For 11 crystals that contain iron, the maximum atomic spin moment and density of states near the Fermi level were calculated with BLYP using VASP. The results are given below. Prior to these calculations, the structures were relaxed with PBEsol.

| crystal | max. spin moment of an atom (μB) | DOS within 0.2 eV of the Fermi level (states/eV per atom) |
|---|---|---|
| Fe2Pb (P6_3/mmc) | 2.6 | 0.994 |
| Fe2Si (P6_3/mmc) | 2.0 | 0.984 |
| Fe2TeSe (P-6m2) | 1.6 | 0.978 |
| Fe2Ge (P6_3/mmc) | 2.2 | 0.973 |
| FeGe (P2_13) | 1.1 | 0.865 |
| FeB (Pnma) | 1.2 | 0.809 |
| FeGe (P6/mmm) | 1.3 | 0.799 |
| MnFeCoNi5 (Pmm2) | 3.1 | 0.777 |
| Fe3Cu3Sb2 (P-4m2) | 2.4 | 0.766 |
| TiFeTe4 (P2/m) | 0.9 | 0.737 |
| Fe3Sn (P6_3/mmc) | 2.2 | 0.656 |

Sorting by the density of states near the Fermi level does not bring the maximum atomic spin moment into any recognizable order. The highest density of states near the Fermi level in the table belongs to Fe2Pb, at 0.994 states/eV per atom. The lowest density of states near the Fermi level belongs to Fe3Sn, at 0.656 states/eV per atom.